For each of the 12 crystals that contain sulfur below, the Young's modulus, bulk modulus and formation energy were calculated with LDA, using CP2K.

```
crystal          Young's modulus (GPa)  bulk modulus (GPa)  formation energy (eV/atom)
Al4Se3S (P3m1)                   46.98               32.19                     −0.7767
Ga4SeS3 (Cm)                     57.16               36.48                     −0.7157
GaInS2 (P6_3mc)                  52.06               36.59                     −0.6702
SiSnS4 (P-4m2)                   49.53               37.86                     −0.5030
Zr2SeS3 (P3m1)                   72.21               42.81                     −1.6751
Sn4TeSeS6 (R3m)                  64.42               43.58                     −0.4014
CdHgTeS (Pmm2)                   39.62               53.87                     −0.3276
CdHgSeS (R3m)                    44.15               60.35                     −0.4041
GeSnS2 (P4/mmm)                  96.07               69.46                     −0.3706
ZnCd2S3 (Imm2)                   62.56               70.70                     −0.7496
GaCuTeS (Cc)                     88.22               74.47                     −0.4606
AlGaIn2S6 (R3)                   90.01               94.06                     −0.8182
```

- Of the crystals listed, CdHgTeS has the highest formation energy (−0.3276 eV/atom) and Zr2SeS3 the lowest (−1.6751 eV/atom).
- Knowing the formation energy of a crystal in this set gives little indication of its Young's modulus.
- Crystals that contain tellurium, of which there are 3, have a mean formation energy of −0.3965 eV/atom. The rest average −0.7426 eV/atom.